Point defects in crystals that contain gallium: maximum shift of a host atom, defect formation energy, maximum gap near the Fermi level and outward shift of the neighbours

Each row of the table is one of 14 point defects in crystals that contain gallium. The columns give the maximum shift of a host atom, defect formation energy, maximum gap near the Fermi level and outward shift of the neighbours from PBEsol calculations. VASP was used for all of them.

```
crystal	crystal structure	defect	max. shift of a host atom (Å)	defect formation energy (eV)	max. gap near the Fermi level (eV)	mean outward shift of neighbours (Å)
GaAlP2	P3m1	Al vacancy (site 2 of 3), cell of 35 atoms	0.22	4.9	1.0	-0.213
AlGa4As4P	R3m	P-on-As antisite (site 4 of 4), cell of 30 atoms	0.07	-0.2	0.8	-0.066
AlGaIn2N4	I-4	Ga-on-In antisite (site 1 of 2), cell of 32 atoms	0.15	-0.9	1.0	-0.144
Ga4As3P	P-43m	As vacancy, cell of 31 atoms	0.29	3.3	0.4	-0.272
Al3Ga2In2P7	I-4m2	Al-on-Ga antisite, cell of 28 atoms	0.01	-0.3	1.4	0.004
AlGa2InP4	I-42m	Ga-on-In antisite, cell of 32 atoms	0.13	-0.4	1.4	-0.130
AlGa3P4	P-43m	P-on-Ga antisite, cell of 32 atoms	0.04	2.7	0.6	0.038
Al5GaP6	P3m1	Al-on-P antisite (site 5 of 6), cell of 36 atoms	0.24	3.3	0.6	0.124
GaAlN2	P3m1	Al-on-Ga antisite (site 2 of 2), cell of 32 atoms	0.05	-1.8	2.9	-0.042
Al6GaAs6P	Cm	P-on-As antisite (site 6 of 6), cell of 28 atoms	0.07	-0.2	1.3	-0.065
Ga3B2As5	R3m	B-on-As antisite (site 4 of 5), cell of 30 atoms	0.31	3.1	0.3	-0.298
Al5GaN6	P31m	N vacancy (site 3 of 3), cell of 35 atoms	0.06	5.5	2.6	-0.031
Ga2AsP	P3m1	P-on-As antisite (site 1 of 3), cell of 36 atoms	0.07	-0.2	0.9	-0.066
GaIn3N4	P3m1	N vacancy (site 2 of 4), cell of 31 atoms	0.09	1.5	0.7	-0.076
```

Of all crystals in the table, the Al-on-P antisite in Al5GaP6 has the largest outward shift of the neighbours, at 0.124 Å. The smallest outward shift of the neighbours belongs to the B-on-As antisite in Ga3B2As5, at -0.298 Å. Crystals with a larger outward shift of the neighbours mostly have a smaller maximum shift of a host atom. This is a tendency, not a strict rule. An exception appears with the Al-on-P antisite in Al5GaP6 and the P-on-As antisite in AlGa4As4P. Of the two, the Al-on-P antisite in Al5GaP6 has the larger outward shift of the neighbours: 0.124 Å versus -0.066 Å. Its maximum shift of a host atom, however, is larger: 0.24 Å versus 0.07 Å. Split the table into two groups. The 10 crystals that contain aluminium average -0.052 Å in outward shift of the neighbours. The rest average -0.178 Å. Each defect is neutral. The reference for its energy is exchange of atoms with the pure elements.